Crystals that contain nickel and their band gap and net spin moment per atom

Below you'll find the band gap and net spin moment per atom of 8 crystals that contain nickel. Everything was calculated in VASP 6.6.1 at the PBEsol+U level. Before any of this, the crystal structures were relaxed using PBE. Just to be clear, the mean atomic mass comes from the formula, not from the calculations.

```
crystal    structure  band gap (eV)  mean atomic mass (u)  net moment per atom (μB)
CoNiF4          Cmmm           3.15                    32                     0.167
K2NiF4        I4/mmm           5.35                    30                     0.000
Nd2NiO4       I4/mmm           0.00                    59                     0.958
CoNi2WO6          R3           1.67                    46                     0.300
HfTiNi2O6         R3           3.18                    44                     0.400
NiF2          rutile           4.49                    32                     0.000
HfNiO3           R-3           3.63                    57                     0.400
Ti2CoNiO6         R3           2.40                    31                     0.500
```

Crystals with a larger band gap mostly have a smaller net spin moment per atom. HfNiO3 and CoNiF4 don't follow the trend. The band gap of HfNiO3 is 3.63 eV, that of CoNiF4 3.15 eV, yet HfNiO3 has the larger net spin moment per atom: 0.400 μB against 0.167 μB. The 5 crystals that contain oxygen have a mean net spin moment per atom of 0.512 μB, the rest 0.056 μB.